Calculated formation energy, volume per atom and band gap of crystals that contain gold

This table holds calculated formation energy, volume per atom and band gap for 7 crystals that contain gold. I ran the calculations in GPAW 26.7.0 at the SCAN level. The mean atomic mass is listed for reference and follows from the formula alone.

| crystal | structure | formation energy (eV/atom) | volume per atom (Å³) | mean atomic mass (u) | band gap (eV) |
|---|---|---|---|---|---|
| ZrCu2Au | Heusler | -0.3834 | 15.02 | 104 | 0.00 |
| NaAu5 | P6/mmm | -0.2412 | 20.31 | 168 | 0.00 |
| SrAu5 | P6/mmm | -0.5323 | 21.12 | 179 | 0.00 |
| GaAuS2 | I-42d | -0.4412 | 21.14 | 83 | 0.16 |
| KAu5 | P6/mmm | -0.2804 | 21.17 | 171 | 0.00 |
| Al2CuAuSe4 | I-4 | -0.6312 | 22.68 | 79 | 0.97 |
| AlAuSe2 | I-42d | -0.5419 | 23.94 | 95 | 0.47 |

The formation energy of NaAu5, -0.2412 eV/atom, is the highest in the table, and that of Al2CuAuSe4, -0.6312 eV/atom, is the lowest. I find that a higher formation energy usually goes with a smaller band gap here. One deviation concerns GaAuS2 and SrAu5: with -0.4412 eV/atom against -0.5323 eV/atom, GaAuS2 has the higher formation energy, yet its band gap, 0.16 eV, is larger than the 0.00 eV of SrAu5.